All values of mean nearest-neighbour distance and maximum atomic spin moment in this table come from PBEsol calculations performed with GPAW on 9 films with (110) faces.

\begin{tabular}{lrrrr}
\hline
crystal & crystal structure & film & mean nearest-neighbour distance (Å) & max. spin moment of an atom (μB) \\
\hline
Mg3Ni2O5(110) & – & 7 Å, Ni at the surface & 2.020 & 1.5 \\
Ni(110) & fcc & 14.7 Å & 2.410 & 0.8 \\
Fe(110) & – & 14 Å, Fe at the surface & 2.420 & 2.4 \\
Fe2CoRh(110) & Heusler & 8.2 Å & 2.453 & 3.0 \\
Al2CoAg(110) & P4mm & 6.8 Å & 2.465 & 0.0 \\
MnNi2Sn(110) & Heusler & 8.4 Å & 2.506 & 3.7 \\
FeRh(110) & – & 10 Å, Fe at the surface & 2.540 & 3.1 \\
MnZn2Au(110) & P4/mmm & 7.8 Å & 2.628 & 3.4 \\
MnAu2(110) & I4/mmm & 9.4 Å & 2.736 & 3.9 \\
\hline
\end{tabular}

Among these crystals, MnAu2(110) has the largest mean nearest-neighbour distance, 2.736 Å, and Mg3Ni2O5(110) the smallest mean nearest-neighbour distance, 2.020 Å. Moving to entries with a larger mean nearest-neighbour distance, one usually finds that the maximum atomic spin moment is larger as well. Compared with Mg3Ni2O5(110), Al2CoAg(110) has a larger mean nearest-neighbour distance (2.465 Å vs. 2.020 Å) and still a smaller maximum atomic spin moment (0.0 μB vs. 1.5 μB), contrary to the trend. The crystals Fe2CoRh(110) and Al2CoAg(110) have almost the same mean nearest-neighbour distance, 2.453 Å and 2.465 Å, but clearly different values of maximum atomic spin moment, 3.0 μB and 0.0 μB.